Below are 12 crystals that contain barium. Their volumes per atom come from calculations with PBE, run in the unnamed code. One column needs no calculation at all. The mean atomic mass comes straight from the chemical formula.

| crystal | mean atomic mass (u) | volume per atom (Å³) |
|---|---|---|
| BaRu3 (I4/mmm) | 110.13 | 17.84 |
| Ba3Rh (Cu3Au type) | 128.72 | 36.78 |
| BaAl2B4 (P6/mmm) | 33.50 | 12.90 |
| BaTl2B (P6_3/mmc) | 139.22 | 28.20 |
| BaY3Si (P-6m2) | 86.43 | 34.34 |
| BaCu3 (P4mm) | 81.99 | 22.03 |
| BaBi (Fd-3m) | 173.16 | 38.35 |
| Ba3C (Cu3Au type) | 106.00 | 32.62 |
| Ba2F3 (R-3c) | 66.33 | 24.75 |
| BaTe (NiAs type) | 132.47 | 43.78 |
| BaTiO3 (P1) | 46.64 | 13.38 |
| Ba8H (Fm-3m) | 122.18 | 54.52 |

- The volume per atom is largest for Ba8H (54.52 Å³) and smallest for BaAl2B4 (12.90 Å³).
- The mean atomic mass and the volume per atom tend to move together. A crystal with a higher mean atomic mass usually has a larger volume per atom as well.
- BaTl2B and Ba8H go against this tendency. BaTl2B has the higher mean atomic mass of the two (139.22 u and 122.18 u), but its volume per atom of 28.20 Å³ is smaller than that of Ba8H, which is 54.52 Å³.